### Calculated distance to the site's neighbours and substitution energy of germanium-doped crystals

The following table gathers calculated values of the distance to the site's neighbours and substitution energy for 11 germanium-doped crystals. All of them come from SevenNet-0 calculations carried out in SevenNet 0.13.0.

| crystal | crystal structure | defect | mean distance to neighbours (Å) | substitution energy (eV) |
|---|---|---|---|---|
| Li9Al4 | C2/m | Ge-doped, cell of 26 atoms | 2.93 | -0.569 |
| Al3Ga | Cmmm | Ge-doped, cell of 32 atoms | 2.90 | 0.269 |
| LaRu2Si2 | I4/mmm | Ge-doped, cell of 25 atoms | 2.51 | 0.401 |
| Al4InSb5 | R3m | Ge-doped, cell of 30 atoms | 2.51 | 0.401 |
| GaIn2As3 | P3m1 | Ge-doped, cell of 36 atoms | 2.59 | 0.684 |
| AlGa5As6 | P3m1 | Ge-doped, cell of 36 atoms | 2.52 | 0.719 |
| RuSi | CsCl type | Ge-doped, cell of 32 atoms | 2.59 | 0.884 |
| Al2AsP | P-3m1 | Ge-doped, cell of 48 atoms | 2.70 | 1.174 |
| ScGa2InO6 | P-3m1 | Ge-doped, cell of 30 atoms | 1.88 | 1.321 |
| Nb2C | CdI2 type | Ge-doped, cell of 27 atoms | 2.44 | 3.380 |
| TaNbAl2O8 | Cm | Ge-doped, cell of 36 atoms | 1.93 | 4.397 |

As a rule, crystals with a higher substitution energy tend to have a smaller distance to the site's neighbours, though the tendency is not strict. The tendency breaks down for Ge-doped Al2AsP and Ge-doped LaRu2Si2: Ge-doped Al2AsP has the higher substitution energy of the two (1.174 eV against 0.401 eV), yet its distance to the site's neighbours (2.70 Å) is larger than that of Ge-doped LaRu2Si2 (2.51 Å).

Likewise, Ge-doped RuSi and Ge-doped Al4InSb5 do not follow the general pattern: the substitution energy is higher for Ge-doped RuSi (0.884 eV) than for Ge-doped Al4InSb5 (0.401 eV), while the distance to the site's neighbours is larger for Ge-doped RuSi (2.59 Å) than for Ge-doped Al4InSb5 (2.51 Å). The distance to the site's neighbours spans a range from 1.88 Å for Ge-doped ScGa2InO6 to 2.93 Å for Ge-doped Li9Al4.

All defects considered here are neutral. Their energies are given for atoms exchanged with the pure elements.